## Calculated electron affinity, band gap and ionisation energy of sheets that contain selenium

Calculated values (WC, PySCF) of the electron affinity, band gap and ionisation energy are tabulated for 6 sheets that contain selenium. Prior to these calculations, all structures had been relaxed with PBE+D3(BJ).

| crystal | form | electron affinity (eV) | band gap (eV) | ionisation energy (eV) |
|---|---|---|---|---|
| MoSe2 | single layer | 3.798 | 1.571 | 5.37 |
| WSe2 | 3 layers | 3.788 | 1.044 | 4.83 |
| PtSnSe4 | single layer | 4.600 | 0.842 | 5.44 |
| PtSe2 | parallel, Se over Se | 4.507 | 0.786 | 5.29 |
| HfSe2 | 4 layers | 5.192 | 0.422 | 5.61 |
| TiSe2 | turned 180°, Se over Ti | 5.724 | 0.209 | 5.93 |

The ionisation energy and the electron affinity tend to increase together. An exception is MoSe2: its ionisation energy is higher than that of PtSe2 (5.37 eV against 5.29 eV), yet its electron affinity is smaller (3.798 eV against 4.507 eV). Ionisation energy: maximum for TiSe2 (5.93 eV), minimum for WSe2 (4.83 eV).